The table below lists the defect formation energy, maximum gap near the Fermi level and maximum shift of a host atom of 13 point defects in crystals that contain caesium. All values were calculated with PBE in the unnamed code.

```
crystal      crystal structure                                                                               defect  defect formation energy (eV)  max. gap near the Fermi level (eV)  max. shift of a host atom (Å)
CsKPdBr4                  Pmmm                                                         Pd vacancy, cell of 27 atoms                         2.612                                1.71                           0.34
CsNaH2O2                    Pm                                            O vacancy (6-fold site), cell of 47 atoms                         3.535                                2.05                           1.18
CsLaZnTe3                 Cmcm                                                  Te-on-Zn antisite, cell of 36 atoms                         1.948                                0.78                           0.53
CsAgO                   I4/mmm                                                     H interstitial, cell of 37 atoms                         0.747                                1.30                           0.33
CsInWMoO8                 P3m1                                            O vacancy (site 4 of 4), cell of 35 atoms                         4.106                                2.47                           0.90
CsHgF3                  P4/mmm     F vacancy (site 1 of 2), +2% biaxial strain in the (001) plane, cell of 29 atoms                         2.828                                0.56                           0.29
CsCu2Br3                  Cmcm                                                         Cs vacancy, cell of 23 atoms                         3.136                                1.96                           0.43
Cs2SnCl6                 Fm-3m                                                         Cs vacancy, cell of 35 atoms                         5.569                                2.65                           0.08
Cs2Tl2Cl3F3                R3m                                                         Cl vacancy, cell of 29 atoms                         1.539                                1.65                           1.17
CsCu2I3                   Cmcm                                                    Cs interstitial, cell of 25 atoms                         0.443                                1.12                           1.34
Cs2HgPdI6               I4/mmm                                                  Hg-on-Pd antisite, cell of 40 atoms                         0.273                                0.41                           0.24
Cs2Rb2BrCl3               Pmm2  Cs vacancy (site 2 of 2), +0.8% biaxial strain in the (100) plane, cell of 31 atoms                         4.186                                4.60                           0.44
Cs4PtIrF12               P-3m1                                           Cs vacancy (site 2 of 2), cell of 35 atoms                         4.395                                1.68                           0.65
```

Of all crystals in the table, the Cs vacancy in Cs2Rb2BrCl3 has the largest maximum gap near the Fermi level, at 4.60 eV. The smallest maximum gap near the Fermi level belongs to the Hg-on-Pd antisite in Cs2HgPdI6, at 0.41 eV. Crystals with a higher defect formation energy tend to have a larger maximum gap near the Fermi level as well. Compare the F vacancy in CsHgF3 with the H interstitial in CsAgO. The defect formation energy is 2.828 eV for the F vacancy in CsHgF3 and 0.747 eV for the H interstitial in CsAgO. The maximum gap near the Fermi level, however, is 0.56 eV for the F vacancy in CsHgF3 and 1.30 eV for the H interstitial in CsAgO, so it is smaller for the F vacancy in CsHgF3. The tendency also fails for the Cs vacancy in Cs4PtIrF12 and the O vacancy in CsNaH2O2. The defect formation energy is higher for the Cs vacancy in Cs4PtIrF12 (4.395 eV) than for the O vacancy in CsNaH2O2 (3.535 eV). The maximum gap near the Fermi level, by contrast, is smaller for the Cs vacancy in Cs4PtIrF12 (1.68 eV) than for the O vacancy in CsNaH2O2 (2.05 eV). With a defect formation energy of 4.106 eV, the O vacancy in CsInWMoO8 is close to the Cs vacancy in Cs2Rb2BrCl3 at 4.186 eV. Its maximum gap near the Fermi level of 2.47 eV, however, lies well apart from the 4.60 eV of the Cs vacancy in Cs2Rb2BrCl3. The defects are neutral. Their energies refer to atoms exchanged with the pure elements.